Results for sheets that contain tellurium: mean nearest-neighbour distance and band gap

For 8 sheets that contain tellurium, mean nearest-neighbour distance and band gap were calculated with PBE in Quantum ESPRESSO. The table sums up what came out.

```
crystal,mean nearest-neighbour distance (Å),band gap (eV)
Sc2GeTe4,2.8615,0.00
CrBi2Te2S2,2.8039,0.00
TaNbTe2Se2,2.6778,0.00
Ge4TeSe3,2.5785,1.01
Ga4Te2SeS,2.5096,1.02
ZrHfTe2Se2,2.7655,0.00
In4Te2SeS,2.7345,1.00
Al4Te2SeS,2.5202,1.38
```

In most cases a larger mean nearest-neighbour distance goes along with a smaller band gap. In4Te2SeS and TaNbTe2Se2 are a case where it does not hold. In4Te2SeS has 2.7345 Å for mean nearest-neighbour distance and TaNbTe2Se2 has 2.6778 Å, yet the band gap of In4Te2SeS is larger, at 1.00 eV against 0.00 eV. For band gap, the mean is 0.85 eV across the 4 crystals that contain sulfur and 0.25 eV across the others.